# Computed volume per atom and density of states near the Fermi level in crystals that contain germanium

The table lists the volume per atom and density of states near the Fermi level of 13 crystals that contain germanium, calculated with PBEsol in the unnamed plane-wave code.

| crystal | structure | volume per atom (Å³) | DOS within 0.2 eV of the Fermi level (states/eV per atom) |
|---|---|---|---|
| LiOsGe2O6 | Fm-3m | 10.9 | 0.282 |
| BaGe2PbO6 | P4/mmm | 11.6 | 0.166 |
| Cu6GeSn | Pmm2 | 13.0 | 0.258 |
| InNi4Ge3 | Im-3m | 13.2 | 0.486 |
| W2MoSi4Ge2 | Fmm2 | 13.9 | 0.123 |
| Ni2PtRuGe4 | Pm | 14.5 | 0.308 |
| TiTaSi2Ge2 | C2 | 14.8 | 0.283 |
| TaSiGe | P4/nmm | 15.1 | 0.272 |
| ZrCuGe2 | P4/nmm | 16.1 | 0.419 |
| TaGe | I-4m2 | 17.5 | 0.577 |
| Hf3Ge2 | P4/mbm | 18.3 | 0.684 |
| BaSrRh4Ge4 | C2/m | 19.4 | 0.285 |
| Ac4LiHgGe2 | R-3m | 29.5 | 0.913 |

Of the crystals in the table, Ac4LiHgGe2 has the largest volume per atom at 29.5 Å³, and LiOsGe2O6 has the smallest, at 10.9 Å³. On the whole, the volume per atom and the density of states near the Fermi level rise together: where the volume per atom is larger, the density of states near the Fermi level is mostly higher too. The trend does not hold everywhere. Compared with LiOsGe2O6, W2MoSi4Ge2 has a larger volume per atom (13.9 Å³ against 10.9 Å³), but its density of states near the Fermi level is lower (0.123 states/eV per atom against 0.282 states/eV per atom).